For 11 point defects in crystals that contain oxygen, outward shift of the neighbours and maximum shift of a host atom were calculated with SevenNet-0+D3(BJ) using SevenNet. The results are listed below.

| crystal | crystal structure | defect | mean outward shift of neighbours (Å) | max. shift of a host atom (Å) |
|---|---|---|---|---|
| Si3SnO8 | C2 | Si vacancy (site 1 of 2), cell of 23 atoms | -0.277 | 0.538 |
| LiNO3 | R-3c | N-on-Li antisite, cell of 40 atoms | 0.056 | 0.062 |
| SiGeO4 | Pc | Si-on-Ge antisite, cell of 24 atoms | -0.126 | 0.161 |
| Mg2Pd3O8 | P6_3mc | Mg vacancy (6-fold site), cell of 25 atoms | 0.043 | 1.226 |
| Ge2CO2 | I-4m2 | C vacancy, cell of 24 atoms | -0.131 | 0.179 |
| PbTiO3 | P4mm | Pb-on-Ti antisite, cell of 30 atoms | 0.144 | 0.232 |
| Li8CeO6 | R-3 | O vacancy, cell of 29 atoms | 0.235 | 0.634 |
| KTaO3 | cubic perovskite | Ta vacancy, cell of 34 atoms | 0.134 | 0.163 |
| LaOF | P4/nmm | F vacancy, cell of 23 atoms | -0.028 | 0.076 |
| Mg7ZnO8 | Cmmm | Zn-on-Mg antisite (site 4 of 4), cell of 64 atoms | 0.031 | 0.031 |
| Zr3TiO8 | Immm | Ti-on-Zr antisite (site 1 of 2), cell of 36 atoms | -0.099 | 0.182 |

No clear link between maximum shift of a host atom and outward shift of the neighbours appears in these data.